## Results for aluminium vacancies: defect formation energy and maximum gap near the Fermi level

The table lists the defect formation energy and maximum gap near the Fermi level of 16 aluminium vacancies, all calculated with PBE in GPAW 26.7.0.

```
crystal    crystal structure                                                                               defect  defect formation energy (eV)  max. gap near the Fermi level (eV)
Al2O3                   R-3c                                                         Al vacancy, cell of 39 atoms                          11.6                                 5.5
ScAlN2                 P-4m2                                                         Al vacancy, cell of 31 atoms                           8.4                                 2.4
AlN              zinc blende                                                         Al vacancy, cell of 53 atoms                           8.9                                 2.1
AlH3                   Fd-3m                                                         Al vacancy, cell of 63 atoms                           7.4                                 2.1
Al4C3                   R-3m                                           Al vacancy (1-fold site), cell of 27 atoms                           4.2                                 1.7
AlIn3O6                   R3                                                         Al vacancy, cell of 39 atoms                          11.9                                 1.6
AlGaCu2S4                I-4                                                         Al vacancy, cell of 31 atoms                           3.9                                 1.3
Al4PN3                    Pm  Al vacancy (site 1 of 4), +1.5% biaxial strain in the (001) plane, cell of 31 atoms                           2.9                                 1.3
Al5GaAs6                Pmm2                                           Al vacancy (site 1 of 3), cell of 23 atoms                           3.3                                 1.3
CrAl3O6                   R3                                           Al vacancy (site 1 of 3), cell of 39 atoms                           6.9                                 1.3
Al2InN3                   Cm                                           Al vacancy (site 2 of 4), cell of 35 atoms                           8.9                                 1.0
Al2SbAs                P-4m2                                 Al vacancy (next to 2 As and 2 Sb), cell of 31 atoms                           2.9                                 0.8
Al4SbAsP2              P-42m                                                         Al vacancy, cell of 31 atoms                           3.4                                 0.4
Al2Ga3As5                R3m                                           Al vacancy (site 2 of 2), cell of 39 atoms                           3.5                                 0.4
AlGa5As6                  R3                                                         Al vacancy, cell of 47 atoms                           3.4                                 0.3
Al2GaSb3                P3m1                                           Al vacancy (site 1 of 2), cell of 23 atoms                           2.3                                 0.3
```

Crystals with a higher defect formation energy mostly have a larger maximum gap near the Fermi level as well. Compare the Al vacancy in Al2InN3 and the Al vacancy in Al4C3: the defect formation energy is 8.9 eV for the Al vacancy in Al2InN3 and 4.2 eV for the Al vacancy in Al4C3, while the maximum gap near the Fermi level is 1.0 eV and 1.7 eV. Against the tendency, the maximum gap near the Fermi level of the Al vacancy in Al2InN3 is smaller. A further exception is the Al vacancy in Al2Ga3As5: its defect formation energy of 3.5 eV is higher than the 2.9 eV of the Al vacancy in Al4PN3, yet its maximum gap near the Fermi level (0.4 eV) is smaller than that of the Al vacancy in Al4PN3 (1.3 eV). Crystals that contain oxygen (3 in the table) reach a mean maximum gap near the Fermi level of 2.8 eV, compared with 1.2 eV for the rest.

Defect energies are given for neutral defects, with atoms exchanged with the pure elements.